### Band gaps for crystals of space group R-3

Below you will find 12 crystals of space group R-3. Their band gaps were computed with PBEsol in SIESTA. The geometries come from an earlier relaxation with PBE. The mean atomic mass in the table is not a calculated result. It follows directly from the formula.

\begin{tabular}{lrr}
\hline
crystal & mean atomic mass (u) & band gap (eV) \\
\hline
MgTiO3 & 24.03 & 3.55 \\
Al6WO12 & 28.30 & 2.99 \\
LuTiB2O6 & 34.05 & 0.00 \\
Na2NbSbO6 & 35.66 & 2.20 \\
InFeO3 & 43.73 & 0.81 \\
Na2TaSbO6 & 44.47 & 2.50 \\
La2AlGaO6 & 47.05 & 4.28 \\
La2YAlO6 & 48.97 & 4.24 \\
PdPtF6 & 51.94 & 0.00 \\
La4Zr3O12 & 53.75 & 3.88 \\
La2AlBiO6 & 60.98 & 1.95 \\
Ba2TaBiO6 & 76.06 & 2.55 \\
\hline
\end{tabular}

Na2TaSbO6 and Ba2TaBiO6 almost match in band gap, at 2.50 eV and 2.55 eV, but differ clearly in mean atomic mass, at 44.47 u and 76.06 u. Knowing the band gap of one of these crystals tells you little about its mean atomic mass. Averaged over the 4 crystals that contain lanthanum, the band gap is 3.59 eV, compared with 1.82 eV for the rest.